Using UPET 0.3.1 at the PET-OMat-S level, the surface energy and mean nearest-neighbour distance were computed for 12 films that contain arsenic, and the table below reports them.

| crystal | crystal structure | film | surface energy (J/m²) | mean nearest-neighbour distance (Å) |
|---|---|---|---|---|
| Nb3AsP2(010) | Imm2 | 10.1 Å | 2.32 | 2.506 |
| NbVAs4(010) | Cm | 5.0 Å | 1.35 | 2.542 |
| Sr2LaTaAs4(100) | C2/m | 21.4 Å | 0.95 | 2.814 |
| Al3AsP2(100) | I-4m2 | 7.9 Å | 0.81 | 2.368 |
| AlGa4AsP4(100) | Imm2 | 5.8 Å | 0.77 | 2.377 |
| CaCoNiAs2(100) | I-4m2 | 4.0 Å | 0.74 | 2.365 |
| BeGeAs2(11-20) | R3m | 5.8 Å | 0.72 | 2.292 |
| AlIn2As3(100) | I-4m2 | 6.3 Å | 0.55 | 2.579 |
| Al5SbAs3P(11-20) | R3m | 4.0 Å | 0.53 | 2.413 |
| GaIn3As2P2(010) | Cm | 8.3 Å | 0.51 | 2.499 |
| AlGaSbAs(11-20) | P3m1 | 6.3 Å | 0.49 | 2.514 |
| InAs(110) | zinc blende | 17.5 Å | 0.45 | 2.668 |

Of the crystals in the table, Sr2LaTaAs4(100) has the largest mean nearest-neighbour distance, at 2.814 Å, and BeGeAs2(11-20) the smallest mean nearest-neighbour distance, at 2.292 Å. No clear connection between the surface energy and the mean nearest-neighbour distance can be seen in these results.